**The density of states near the Fermi level, work function and surface energy of films with (110) faces**

Calculated with PBEsol in the unnamed plane-wave code, the density of states near the Fermi level, work function and surface energy of 11 films with (110) faces are set out below.

| crystal | crystal structure | film | DOS within 0.2 eV of the Fermi level (states/eV per atom) | work function (eV) | surface energy (J/m²) |
|---|---|---|---|---|---|
| TiTaNb2C4(110) | P4mm | 6.6 Å | 0.285 | 3.55 | 1.7 |
| V8Au(110) | I4/mmm | 18.8 Å | 1.227 | 4.76 | 3.3 |
| NiSi(110) | Pnma | 7.0 Å | 0.398 | 4.67 | 2.3 |
| RuOsB4(110) | Pmm2 | 7.3 Å | 0.299 | 5.46 | 2.4 |
| HfCd(110) | P4/nmm | 4.3 Å | 0.952 | 3.84 | 1.5 |
| BeNi(110) | CsCl type | 9.1 Å | 0.412 | 5.24 | 2.6 |
| Co3Ru2Si5(110) | P4/mmm | 8.1 Å | 0.510 | 4.80 | 1.3 |
| SrCu2N2(110) | P2/m | 7.5 Å | 0.669 | 3.51 | 0.3 |
| Ru(110) | fcc | 16.0 Å | 1.148 | 4.47 | 3.2 |
| ThSi2(110) | I4_1/amd | 5.8 Å | 0.589 | 3.74 | 1.2 |
| LaSe(110) | rock salt | 4.3 Å | 1.354 | 2.63 | 1.0 |

The surface energy ranges from 0.3 J/m² for SrCu2N2(110) to 3.3 J/m² for V8Au(110). The surface energies and work functions broadly rise together: crystals with a higher surface energy mostly show a larger work function. V8Au(110) is an exception: its surface energy is higher than that of RuOsB4(110) (3.3 J/m² against 2.4 J/m²), yet its work function is smaller (4.76 eV against 5.46 eV).